**Crystals that contain nitrogen compared by estimated Vickers hardness and elastic constant C44**

The table below lists the estimated Vickers hardness and elastic constant C44 of 12 crystals that contain nitrogen, calculated with PET-MAD-S 1.6+D3(BJ) in UPET.

| crystal | estimated Vickers hardness (GPa) | C44 (GPa) |
|---|---|---|
| Sn3N4 (P31c) | 6.95 | 43.40 |
| SiGe5N8 (F-43m) | 28.59 | 248.88 |
| Ga3In2N5 (I-4m2) | 12.46 | 116.58 |
| Al2GaBN4 (I-42m) | 22.89 | 208.78 |
| AlGa2N3 (P3m1) | 17.84 | 101.94 |
| GaN (wurtzite) | 16.60 | 93.98 |
| Ge3N4 (Fd-3m) | 26.18 | 232.41 |
| Si3Sn3N8 (P-6) | 10.17 | 58.89 |
| Si3Ge3N8 (R3) | 20.15 | 116.45 |
| Al2BP2N (P3m1) | 11.12 | 58.65 |
| GaAlN2 (P3m1) | 17.86 | 103.10 |
| Al2InP2N (P3m1) | 5.89 | 40.65 |

The highest elastic constant C44 belongs to SiGe5N8, and the lowest to Al2InP2N. In general, where the elastic constant C44 is higher, the estimated Vickers hardness is higher too, with some exceptions. Ga3In2N5 does not fit this tendency. Its elastic constant C44 is higher than that of AlGa2N3 (116.58 GPa against 101.94 GPa), yet its estimated Vickers hardness is lower (12.46 GPa against 17.84 GPa). The 3 crystals that contain germanium have a mean elastic constant C44 of 199.25 GPa, the others one of 91.77 GPa.